## Crystals of three elements: maximum zone-centre phonon frequency without LO shift and volume per atom

What follows is a table of 9 crystals of three elements. For each, the maximum zone-centre phonon frequency without LO shift and volume per atom come from calculations with PBEsol, carried out in VASP 6.6.1.

| crystal | structure | max. phonon at Γ, no LO shift (cm⁻¹) | volume per atom (Å³) |
|---|---|---|---|
| NaTaO3 | Cmcm | 940.9 | 11.8 |
| TiAl6W | P4/mmm | 374.4 | 15.1 |
| TlAgSe2 | I-42d | 177.7 | 28.4 |
| NaSbO3 | Cmcm | 803.9 | 11.6 |
| Ga4SbAs3 | P3m1 | 259.6 | 24.1 |
| LuTlTe2 | R-3m | 139.0 | 32.0 |
| Be4TeSe3 | P-43m | 615.2 | 18.2 |
| YTaS4 | P2/c | 427.1 | 21.1 |
| ZnNiSb | half-Heusler | 211.2 | 16.7 |

Crystals with a higher maximum zone-centre phonon frequency without LO shift tend to have a smaller volume per atom. The tendency does not hold everywhere. Compared with TiAl6W, Be4TeSe3 has a higher maximum zone-centre phonon frequency without LO shift (615.2 cm⁻¹ against 374.4 cm⁻¹) but a larger volume per atom (18.2 Å³ against 15.1 Å³). A further exception appears with YTaS4 and ZnNiSb. The maximum zone-centre phonon frequency without LO shift of YTaS4 is higher, at 427.1 cm⁻¹ compared with 211.2 cm⁻¹ for ZnNiSb, but its volume per atom, 21.1 Å³, is larger than that of ZnNiSb, which is 16.7 Å³.